This table holds maximum shift of a host atom, outward shift of the neighbours and defect formation energy of 9 point defects in crystals that contain tin, all worked out by calculation in GPAW with PBE.

| crystal | crystal structure | defect | max. shift of a host atom (Å) | mean outward shift of neighbours (Å) | defect formation energy (eV) |
|---|---|---|---|---|---|
| Si4Ge4SnC | Cm | Si-on-Ge antisite (site 2 of 4), cell of 30 atoms | 0.05 | -0.04 | 0.0 |
| GeSn | R-3m | Sn-on-Ge antisite, cell of 28 atoms | 0.14 | 0.13 | 0.1 |
| SiGe4Sn3 | P-43m | Si-on-Sn antisite, cell of 32 atoms | 0.18 | -0.18 | 0.2 |
| Ge7Sn | Pmm2 | Sn-on-Ge antisite (site 3 of 7), cell of 32 atoms | 0.13 | 0.11 | 0.3 |
| Si5Ge2Sn | R3m | Sn-on-Si antisite (site 1 of 5), cell of 32 atoms | 0.23 | 0.15 | 0.4 |
| SiGeSnN4 | Pm | Sn-on-Ge antisite (site 1 of 2), cell of 28 atoms | 0.23 | 0.13 | 1.2 |
| ZrSn3S8 | R-3m | Sn vacancy, cell of 23 atoms | 0.83 | -0.17 | 2.1 |
| Cu2HgSnS4 | I-42m | Sn vacancy, cell of 31 atoms | 0.40 | -0.15 | 3.3 |
| Si4GeSnC4 | P3m1 | C-on-Si antisite (site 2 of 4), cell of 30 atoms | 0.28 | -0.26 | 4.4 |

Of the crystals listed, the C-on-Si antisite in Si4GeSnC4 has the highest defect formation energy (4.4 eV). The lowest belongs to the Si-on-Ge antisite in Si4Ge4SnC (0.0 eV). The maximum shift of a host atom and the defect formation energy broadly rise together in this table. The Sn vacancy in ZrSn3S8 and the C-on-Si antisite in Si4GeSnC4 are an exception. The maximum shift of a host atom of the Sn vacancy in ZrSn3S8, 0.83 Å, exceeds that of the C-on-Si antisite in Si4GeSnC4, 0.28 Å, yet the defect formation energy of the Sn vacancy in ZrSn3S8 is lower: 2.1 eV against 4.4 eV.